### Distance to the site's neighbours and change in volume per atom of point defects in crystals that contain phosphorus

I ran 11 point defects in crystals that contain phosphorus through UPET at the PET-OMat-S level. The table gives their distance to the site's neighbours and change in volume per atom.

```
crystal	crystal structure	defect	mean distance to neighbours (Å)	change in volume (%)
Ga6SbAs2P3	P3m1	C-doped, cell of 36 atoms	2.050	-3.649
In5Sb2P3	R3m	16.7% Si	2.574	-2.206
Al2Ga2As3P	Pm	Si-doped, cell of 32 atoms	2.377	-0.459
In2SbP	P3m1	Ge-doped, +0.5% biaxial strain in the (0001) plane, cell of 36 atoms	2.627	-0.306
CaAgPO4	Cmcm	Mg-doped, cell of 28 atoms	2.043	0.621
Al6AsP5	Cm	Si-doped, cell of 36 atoms	2.413	1.032
In2Pt10AsP	Pmmm	10% Ga	2.855	1.204
Al5As4P	R3m	In-doped, cell of 30 atoms	2.626	1.475
AlGaAsP	R3m	Cd-doped, cell of 28 atoms	2.589	1.503
In2AsP	Cm	Pb-doped, cell of 24 atoms	2.732	1.550
InP	wurtzite	12.5% Sb	2.775	4.385
```

Change in volume per atom and distance to the site's neighbours tend to go together. Where the change in volume per atom is larger, the distance to the site's neighbours is usually larger too. Compare Mg-doped CaAgPO4 with In5Sb2P3 with 16.7% Si. Mg-doped CaAgPO4 has a larger change in volume per atom (0.621 % against -2.206 %). Its distance to the site's neighbours, though, is smaller: 2.043 Å against 2.574 Å. The 5 crystals that contain indium have a mean distance to the site's neighbours of 2.713 Å. The others average 2.350 Å.